This table holds minimum direct gaps for 7 crystals that contain hydrogen. The values come from LDA calculations run in CP2K 2026.2. The crystal structures had been relaxed with PBE+D3(BJ) before these calculations. The column for mean atomic mass is taken from the formula, not from the calculations.

| crystal | mean atomic mass (u) | minimum direct gap (eV) |
|---|---|---|
| YAgH4O4 (P2/m) | 26.5 | 1.43 |
| Mg2H2O3 (P-3m1) | 14.1 | 3.91 |
| AgAsH4O4 (P2/m) | 25.1 | 1.17 |
| ScHS2 (Cmc2_1) | 27.5 | 1.49 |
| InAgH4O4 (P2/m) | 29.1 | 0.22 |
| AgSbH4O4 (P2/m) | 29.8 | 0.93 |
| Mg4H2O5 (P-3m1) | 16.3 | 4.20 |

Mg4H2O5 tops the table in minimum direct gap with 4.20 eV, while InAgH4O4 comes last with 0.22 eV. There is a tendency for the mean atomic mass to be lower in crystals whose minimum direct gap is larger. ScHS2 and AgAsH4O4 go against this. The minimum direct gap is 1.49 eV for ScHS2 and 1.17 eV for AgAsH4O4, while the mean atomic mass is 27.5 u for ScHS2 and 25.1 u for AgAsH4O4, so ScHS2 has the higher mean atomic mass despite its larger minimum direct gap. A mean minimum direct gap of 0.94 eV holds for the 4 crystals that contain silver, compared with 3.20 eV for the others.